The table holds the maximum shift of a host atom and outward shift of the neighbours of 7 lithium vacancies. All values are my own calculations with PBEsol, run in Quantum ESPRESSO.

```json
[
  {"crystal": "LiPd7", "crystal structure": "Fm-3m", "defect": "Li vacancy, cell of 31 atoms", "max. shift of a host atom (Å)": 0.022, "mean outward shift of neighbours (Å)": 0.0},
  {"crystal": "Li4CrMoO8", "crystal structure": "Amm2", "defect": "Li vacancy (site 2 of 3), cell of 27 atoms", "max. shift of a host atom (Å)": 0.097, "mean outward shift of neighbours (Å)": 0.1},
  {"crystal": "LiO", "crystal structure": "P6_3/mmc", "defect": "Li vacancy (site 1 of 2), cell of 31 atoms", "max. shift of a host atom (Å)": 0.123, "mean outward shift of neighbours (Å)": 0.1},
  {"crystal": "Li2TaNbO6", "crystal structure": "R3", "defect": "Li vacancy (site 1 of 2), cell of 39 atoms", "max. shift of a host atom (Å)": 0.127, "mean outward shift of neighbours (Å)": 0.1},
  {"crystal": "LiFeF3", "crystal structure": "P2_13", "defect": "Li vacancy, cell of 39 atoms", "max. shift of a host atom (Å)": 0.215, "mean outward shift of neighbours (Å)": 0.2},
  {"crystal": "LiMgSb", "crystal structure": "half-Heusler", "defect": "Li vacancy, cell of 23 atoms", "max. shift of a host atom (Å)": 0.513, "mean outward shift of neighbours (Å)": -0.2},
  {"crystal": "LiH2N", "crystal structure": "I-4", "defect": "Li vacancy (13-fold site), cell of 31 atoms", "max. shift of a host atom (Å)": 0.544, "mean outward shift of neighbours (Å)": 0.0}
]
```

In this set the maximum shift of a host atom is smallest for the Li vacancy in LiPd7 (0.022 Å) and largest for the Li vacancy in LiH2N (0.544 Å). In this set the maximum shift of a host atom does not follow the outward shift of the neighbours in any clear way. The 3 crystals that contain oxygen have a mean maximum shift of a host atom of 0.116 Å, the others one of 0.324 Å.